# Crystals that contain aluminium and their calculated volume per atom and bulk modulus

Calculations with PBEsol in VASP give the volume per atom and bulk modulus for the 10 crystals that contain aluminium in the table below.

| crystal | volume per atom (Å³) | bulk modulus (GPa) |
|---|---|---|
| AlGaBiSb (P3m1) | 30.30 | 46.7 |
| Cs2AlInCl6 (Fm-3m) | 29.76 | 23.2 |
| AlGaSbAs (Cm) | 25.77 | 59.2 |
| Al3Ga2SbAs4 (R3m) | 24.06 | 65.8 |
| AlGa2Ag3S6 (P31m) | 18.19 | 84.1 |
| HfAlPd2 (Heusler) | 15.98 | 174.2 |
| Ta2AlCu (Pmmm) | 15.48 | 182.4 |
| AlGaIn4N6 (Cm) | 13.83 | 154.0 |
| AlInO3 (P6_3/mmc) | 10.93 | 196.9 |
| ScAl2InN4 (P2/m) | 10.08 | 223.2 |

In most of the table, the bulk modulus falls as the volume per atom rises, so that a larger volume per atom tends to come with a lower bulk modulus. One exception: AlGaBiSb has a larger volume per atom than Cs2AlInCl6 (30.30 Å³ against 29.76 Å³), while its bulk modulus is higher (46.7 GPa against 23.2 GPa).